Each row of the table belongs to one of 8 crystals that contain copper and gives density, mean nearest-neighbour distance and formation energy, calculated with optB88-vdW in CP2K 2026.2.

| crystal | structure | density (g/cm³) | mean nearest-neighbour distance (Å) | formation energy (eV/atom) |
|---|---|---|---|---|
| Li2CuSb | P6_3/mmc | 4.417 | 2.688 | −0.4254 |
| AlCuAgPt | Pmmm | 10.877 | 2.672 | −0.3366 |
| In5CuSe8 | F-43m | 5.625 | 2.641 | −0.4931 |
| YHfCu2Si4 | P4mm | 6.237 | 2.582 | −0.3750 |
| Ga5CuSe8 | F-43m | 5.417 | 2.511 | −0.4487 |
| Al5CuSe8 | F-43m | 4.550 | 2.470 | −0.8671 |
| GaCuS2 | I-42d | 4.220 | 2.325 | −0.7223 |
| Al2Cu2SeS3 | C2 | 3.765 | 2.306 | −0.9478 |

The density and the formation energy tend to rise together: a crystal whose density is higher usually has a higher formation energy. In5CuSe8 runs against this: its density is higher than that of Li2CuSb (5.625 g/cm³ against 4.417 g/cm³), yet its formation energy, −0.4931 eV/atom, is lower than the −0.4254 eV/atom of Li2CuSb.